The following 9 crystals of three elements are shown with minimum direct gap and density. The calculations used PBE and were run in CP2K. The mean atomic mass comes from the chemical formula, not from the calculations.

```
crystal   structure  mean atomic mass (u)  minimum direct gap (eV)  density (g/cm³)
B2PN         Pmc2_1                  16.7                     1.06            3.167
Ti2SiO6          C2                  24.4                     3.57            2.335
ScAlN2           C2                  25.0                     1.94            4.123
SiGeO4         Imm2                  27.5                     3.76            2.383
LiNbN2         R-3m                  32.0                     1.35            5.010
AlGa2N3          Cm                  34.7                     2.31            5.026
AlInP2        P-4m2                  50.9                     1.55            3.587
LaOF           R-3m                  58.0                     4.36            5.876
CdPb2Se3       Immm                 127.3                     1.00            7.500
```

The mean atomic mass and the density tend to go together. A higher mean atomic mass usually comes with a higher density. Compare AlInP2 and LiNbN2. The mean atomic mass is higher for AlInP2 (50.9 u) than for LiNbN2 (32.0 u). The density is lower for AlInP2 (3.587 g/cm³) than for LiNbN2 (5.010 g/cm³). Although its atoms are heavier, AlInP2 is less dense than LiNbN2. The volume per atom decides this. It is 23.580 Å³ for AlInP2 and 10.594 Å³ for LiNbN2. Density equals mean atomic mass over volume per atom. Of these crystals, CdPb2Se3 has the highest density, at 7.500 g/cm³. Ti2SiO6 has the lowest density, at 2.335 g/cm³.